### Calculated maximum atomic spin moment, work function and density of states near the Fermi level: films with (111) faces

Here 10 films with (111) faces are listed with maximum atomic spin moment, work function and density of states near the Fermi level. These values were calculated in SIESTA 5.4.2 with revPBE. The crystal structures had been relaxed beforehand with PBEsol.

| crystal | crystal structure | film | max. spin moment of an atom (μB) | work function (eV) | DOS within 0.2 eV of the Fermi level (states/eV per atom) |
|---|---|---|---|---|---|
| FeNi3(111) | – | 8 Å, Ni at the surface | 3.005 | 4.62 | 0.8 |
| Co(111) | fcc | 12.0 Å | 1.700 | 4.63 | 0.9 |
| Fe3Pt(111) | – | 11 Å, Fe at the surface | 2.904 | 4.64 | 1.1 |
| K2MoCl6(111) | Fm-3m | 5.6 Å | 1.684 | 5.01 | 0.7 |
| Fe9Pt5Ru6(111) | – | 11 Å, Ru at the surface | 2.684 | 5.02 | 1.3 |
| Fe3Ni(111) | Cu3Au type | 8.1 Å | 2.718 | 4.64 | 1.1 |
| Mn6Fe9Pt5(111) | – | 11 Å, Mn at the surface | 3.631 | 4.42 | 1.1 |
| FePd3(111) | Cu3Au type | 8.8 Å | 3.416 | 4.75 | 0.8 |
| VNi2Si3(111) | – | 12 Å, V at the surface | 1.631 | 3.16 | 0.6 |
| Fe2Ni3Pt3(111) | – | 8 Å, Pt at the surface | 2.995 | 5.11 | 0.7 |

The work function is largest for Fe2Ni3Pt3(111) (5.11 eV). It is smallest for VNi2Si3(111) (3.16 eV). The density of states near the Fermi level does not follow the work function in any clear way here. Compare FeNi3(111) and Fe3Pt(111). Their work function is almost equal: 4.62 eV and 4.64 eV. Their density of states near the Fermi level is not: 0.8 states/eV per atom and 1.1 states/eV per atom.